## Computed values of shear modulus and maximum zone-centre phonon frequency without LO shift across crystals that contain tellurium

Calculations with PBE in GPAW were carried out for 10 crystals that contain tellurium. The table gives the resulting shear modulus and maximum zone-centre phonon frequency without LO shift.

```
crystal             shear modulus (GPa)  max. phonon at Γ, no LO shift (cm⁻¹)
Cd4Te2SeS (Pm)                    14.21                                243.42
ZnBeCdTe3 (P3m1)                  21.01                                454.87
Na2YTe2F (Cmmm)                   19.10                                286.34
ZnHg2Te3 (Imm2)                   15.62                                163.21
ZnCdTe2 (P3m1)                    16.77                                162.57
BeTe (wurtzite)                   40.12                                495.56
ZnTe (zinc blende)                22.84                                170.98
In2CdTe2Se2 (C2)                  13.16                                187.83
In2TeS (Pmn2_1)                   11.72                                291.59
Hg4TeSe2S (P3m1)                  13.04                                228.68
```

Sorting the crystals by shear modulus does not bring out any consistent trend in the maximum zone-centre phonon frequency without LO shift. The 3 crystals that contain sulfur have a mean shear modulus of 12.99 GPa, compared with 21.23 GPa for the remaining ones. At the two ends of the range in shear modulus are In2TeS, with 11.72 GPa, and BeTe, with 40.12 GPa.